For 8 films that contain sulfur, we calculated the minimum direct gap and electron affinity with PBE, using CP2K. The results are collected in the table below. The geometries were taken from a preceding relaxation with r2SCAN.

| crystal | crystal structure | film | minimum direct gap (eV) | electron affinity (eV) |
|---|---|---|---|---|
| KCSN(010) | Pbcm | 16.4 Å | 4.2 | 1.759 |
| BaNa2S2(11-20) | P-3m1 | 13.6 Å | 2.5 | 1.946 |
| BaCSNCl(010) | P2_1/m | 4.6 Å | 4.2 | 2.252 |
| KYS2(11-20) | R-3m | 4.1 Å | 3.0 | 2.333 |
| Cd2HgTeS2(11-20) | P3m1 | 4.3 Å | 2.0 | 3.550 |
| AgGaS2(110) | I-42d | 4.1 Å | 2.8 | 3.777 |
| GaCuS2(110) | I-42d | 11.3 Å | 1.3 | 3.985 |
| Hg5Te2S3(11-20) | R3m | 6.6 Å | 1.2 | 4.189 |

In general, the electron affinity is smaller where the minimum direct gap is larger, with some exceptions. An example that departs from the trend is KYS2(11-20). Its minimum direct gap of 3.0 eV lies above the 2.5 eV of BaNa2S2(11-20), yet its electron affinity is larger: 2.333 eV against 1.946 eV. Of all entries, Hg5Te2S3(11-20) shows the largest electron affinity and KCSN(010) the smallest, at 4.189 eV and 1.759 eV respectively.